## A table of band gaps for crystals that contain barium

For 6 crystals that contain barium, the band gaps were calculated with HSE06 in the unnamed plane-wave code, and the results are collected below. All structures had been relaxed with r2SCAN before the properties were calculated with a different method. The column with the mean atomic mass comes from the formula of each crystal, not from the calculations.

| crystal | structure | mean atomic mass (u) | band gap (eV) |
|---|---|---|---|
| BaAgBi | P6_3/mmc | 151.4 | 0.0 |
| BaPdSiGe2 | I4mm | 83.4 | 0.0 |
| Ba2PbO4 | I4/mmm | 78.0 | 2.4 |
| Ba2CuO3 | Immm | 64.4 | 0.0 |
| Ba2HfTiO6 | P4/mmm | 59.7 | 3.9 |
| BaHfTi2O7 | Imma | 47.6 | 4.1 |

On the whole, the mean atomic mass is lower where the band gap is larger, although the rule is not strict. One exception is Ba2PbO4, which has a larger band gap than Ba2CuO3 (2.4 eV against 0.0 eV) but a higher mean atomic mass (78.0 u against 64.4 u).

Whether each of these crystals can be made is not something these calculations can decide, and some of them have so far existed only on paper.